Crystals that contain aluminium compared by volume per atom and density

For 15 crystals that contain aluminium the table gives volume per atom and density. The numbers were calculated with r2SCAN, run in GPAW. Unlike the other columns, the mean atomic mass is fixed by the formula rather than calculated. Calculations of this kind cannot show whether each of these crystals can be made, and some of them exist only on paper.

| crystal | mean atomic mass (u) | volume per atom (Å³) | density (g/cm³) |
|---|---|---|---|
| Al3Ge2 (P4/mbm) | 45.2 | 17.558 | 4.3 |
| AlGa (P4/mmm) | 48.4 | 16.678 | 4.8 |
| AlCu6Ir (R-3m) | 75.1 | 12.299 | 10.1 |
| AlCu4 (R-3m) | 56.2 | 12.235 | 7.6 |
| CaAl2S4 (I-4) | 31.8 | 23.154 | 2.3 |
| La2ScAlSe6 (Fm-3m) | 82.4 | 25.048 | 5.5 |
| TiNbAl2Ru4 (P4/mmm) | 74.9 | 14.263 | 8.7 |
| Ta3Al3C5 (P6_3/mmc) | 62.2 | 11.133 | 9.3 |
| NbCrAlC (P-6m2) | 46.0 | 12.809 | 6.0 |
| Al5Co2 (P6_3/mmc) | 36.1 | 13.537 | 4.4 |
| AlGa2SbAs2 (P3m1) | 73.0 | 24.977 | 4.9 |
| Al4SbAs3 (Pmm2) | 56.8 | 24.436 | 3.9 |
| ScAl2InAs4 (I4/mmm) | 64.2 | 20.337 | 5.2 |
| AlCuIr (Pmmm) | 94.2 | 15.944 | 9.8 |
| AlTlF4 (P4/mmm) | 51.2 | 14.077 | 6.0 |

Crystals with a higher density tend to have a higher mean atomic mass as well, though not in every case. Compare Ta3Al3C5 and La2ScAlSe6. The density of Ta3Al3C5 is higher (9.3 g/cm³ against 5.5 g/cm³), but its mean atomic mass is lower (62.2 u against 82.4 u).

La2ScAlSe6 is less dense than Ta3Al3C5 despite its heavier atoms because they take up more room, 25.048 Å³ per atom against 11.133 Å³. Density is mean atomic mass divided by volume per atom, so the larger volume explains it. The same thing happens with AlCu4 and AlGa2SbAs2. AlCu4 has the higher density of the two, 7.6 g/cm³ compared with 4.9 g/cm³, and still its mean atomic mass of 56.2 u is lower than that of AlGa2SbAs2, which is 73.0 u. Take the ratio that defines density, mean atomic mass over volume per atom. AlGa2SbAs2 has the heavier atoms, but its volume per atom is 24.977 Å³, against 12.235 Å³ for AlCu4. That is why AlGa2SbAs2 comes out as the less dense crystal.